We report calculated mean nearest-neighbour distance, effective electron mass and band gap for 10 crystals of space group Fm-3m. Calculations used r2SCAN in GPAW 26.7.0.

| crystal | mean nearest-neighbour distance (Å) | electron mass (mₑ) | band gap (eV) |
|---|---|---|---|
| K3P | 3.413 | 0.2 | 1.48 |
| CsTlCl3 | 2.909 | 0.3 | 1.23 |
| K2AgBiCl6 | 2.883 | 0.4 | 2.10 |
| Cs2PtI6 | 3.017 | 0.4 | 0.71 |
| Na3YBr6 | 3.001 | 0.4 | 3.83 |
| K2NaAsCl6 | 2.729 | 0.6 | 3.38 |
| Rb2NaInF6 | 2.294 | 0.6 | 6.44 |
| Rb2GeF6 | 2.079 | 0.6 | 7.22 |
| Na3TlF6 | 2.324 | 0.7 | 4.20 |
| CaMoPb2O6 | 2.143 | 0.7 | 2.08 |

The mean nearest-neighbour distance ranges from 2.079 Å for Rb2GeF6 to 3.413 Å for K3P. The data show a general trend of effective electron mass falling with increasing mean nearest-neighbour distance. Compared with Rb2GeF6, Na3TlF6 has a larger mean nearest-neighbour distance (2.324 Å against 2.079 Å), while its effective electron mass is larger (0.7 mₑ against 0.6 mₑ).